For 10 crystals that contain gallium, the volume per atom, density and formation energy were calculated with PBEsol in SIESTA 5.4.2. The values are collected in the following table. The mean atomic mass follows from the chemical formula, so it does not depend on the calculations.

| crystal | structure | volume per atom (Å³) | density (g/cm³) | mean atomic mass (u) | formation energy (eV/atom) |
|---|---|---|---|---|---|
| AlGa5AsN5 | Cm | 12.99 | 5.55 | 43.38 | −0.6036 |
| AlGaIn6N8 | Cm | 14.47 | 6.44 | 56.11 | −0.3595 |
| GaInCu2Se4 | I-4 | 23.24 | 5.60 | 78.44 | −0.3688 |
| GaInO3 | Cm | 11.98 | 6.44 | 46.51 | −1.6870 |
| Al3GaO6 | Cm | 9.82 | 4.17 | 24.67 | −2.8514 |
| GaInP2 | Pm | 23.08 | 4.43 | 61.62 | −0.2702 |
| Ga3InSb4 | Pmm2 | 30.58 | 5.51 | 101.38 | −0.1029 |
| AlGa4InN6 | P3m1 | 12.03 | 5.80 | 42.06 | −0.7455 |
| Ga2SbAs | Pmn2_1 | 26.06 | 5.36 | 84.03 | −0.2045 |
| GaCd2AuO4 | Aem2 | 14.96 | 7.71 | 69.44 | −0.9680 |

The volume per atom and the mean atomic mass tend to rise together: where the volume per atom is larger, the mean atomic mass is mostly higher too. One counterexample is AlGa5AsN5, whose volume per atom of 12.99 Å³ is larger than that of GaInO3 (11.98 Å³). Its mean atomic mass of 43.38 u is nevertheless lower than the 46.51 u found for GaInO3. The volume per atom ranges from 9.82 Å³ for Al3GaO6 to 30.58 Å³ for Ga3InSb4. Averaged over the 4 crystals that contain aluminium, the volume per atom is 12.33 Å³. For the remaining crystals the mean is 21.65 Å³.